The values below are calculated with PBEsol in VASP and cover the distance to the site's neighbours and change in volume per atom of 18 point defects in crystals that contain gallium.

| crystal | crystal structure | defect | mean distance to neighbours (Å) | change in volume (%) |
|---|---|---|---|---|
| Ga2InN3 | I-4m2 | Si-doped, +2% biaxial strain in the (001) plane, cell of 30 atoms | 1.8004 | -0.281 |
| Al2GaInO6 | P-3m1 | Ti-doped, cell of 40 atoms | 1.9257 | 1.854 |
| AlGaCu2O4 | P-3m1 | Ge-doped, cell of 32 atoms | 1.9885 | 2.363 |
| MgGa2O4 | Imma | Ti-doped, cell of 28 atoms | 2.0181 | 1.274 |
| GaInO3 | R32 | 8.33% N | 2.0940 | 0.895 |
| ScZnGaO4 | R3m | F-doped, cell of 28 atoms | 2.2705 | 2.282 |
| Sc2AlGaO6 | R3 | Ca-doped, cell of 40 atoms | 2.3022 | 0.791 |
| Ga6Sb2AsP3 | Pm | Si-doped, cell of 24 atoms | 2.3915 | 0.101 |
| Zn2GaCuSe4 | R3m | 12.5% Al, +1% biaxial strain in the (0001) plane | 2.4408 | 0.655 |
| Ga2In4As3P3 | P3m1 | Si-doped, cell of 36 atoms | 2.4904 | 0.329 |
| GaIn3As4 | R3m | Al-doped, cell of 32 atoms | 2.5241 | -0.012 |
| AlGaIn4P6 | P3m1 | Se-doped, cell of 36 atoms | 2.5987 | 1.108 |
| GaIn5As2N4 | P31m | Se-doped, cell of 36 atoms | 2.6213 | 0.461 |
| Ga5As4P | R3m | 25% Bi | 2.6540 | 7.524 |
| Al5GaSb2P4 | Cm | 20% Mg | 2.6563 | 0.847 |
| Al2GaAs3 | Imm2 | Te-doped, cell of 30 atoms | 2.6987 | 1.613 |
| GaCuTe2 | I-42d | 25% Ge | 2.7487 | 1.583 |
| Ga3In2As5 | R3m | 20% Bi | 2.8230 | 6.758 |

We find no clear connection between the distance to the site's neighbours and the change in volume per atom of these crystals. Although the distance to the site's neighbours of Ga5As4P with 25% Bi (2.6540 Å) is close to that of Al5GaSb2P4 with 20% Mg (2.6563 Å), the two differ clearly in change in volume per atom, with 7.524 % and 0.847 %. The largest change in volume per atom belongs to Ga5As4P with 25% Bi, with 7.524 %. At the other end, the change in volume per atom of Si-doped Ga2InN3 is smallest, with -0.281 %.